Calculated surface energy, mean nearest-neighbour distance and work function of films with (110) faces

For 8 films with (110) faces, the surface energy, mean nearest-neighbour distance and work function were calculated with r2SCAN using the unnamed plane-wave code. The results are collected in the following table.

```
crystal       crystal structure    film  surface energy (J/m²)  mean nearest-neighbour distance (Å)  work function (eV)
GeN2(110)                  Pa-3   6.6 Å                    2.7                                1.569                 5.0
TaC(110)              rock salt   7.8 Å                    3.5                                2.142                 3.9
TaMoN(110)               P4/nmm   4.3 Å                    2.4                                2.155                 3.8
VCoSi(110)         half-Heusler   3.8 Å                    2.8                                2.167                 4.4
ZrPtSn(110)        half-Heusler  11.3 Å                    1.9                                2.698                 4.2
In2Ir(110)         antifluorite  11.2 Å                    1.1                                2.712                 4.4
Li(110)                     bcc   9.7 Å                    0.5                                2.932                 3.3
La2GaIn(110)             P4/mmm  10.7 Å                    0.9                                3.277                 2.9
```

The highest surface energy in the table belongs to TaC(110) (3.5 J/m²), the lowest to Li(110) (0.5 J/m²). There is a general tendency for the mean nearest-neighbour distance to be smaller in crystals with a higher surface energy. Not every pair follows the trend, however. TaC(110) has a higher surface energy than GeN2(110), with 3.5 J/m² compared with 2.7 J/m², but its mean nearest-neighbour distance of 2.142 Å is larger than the 1.569 Å of GeN2(110).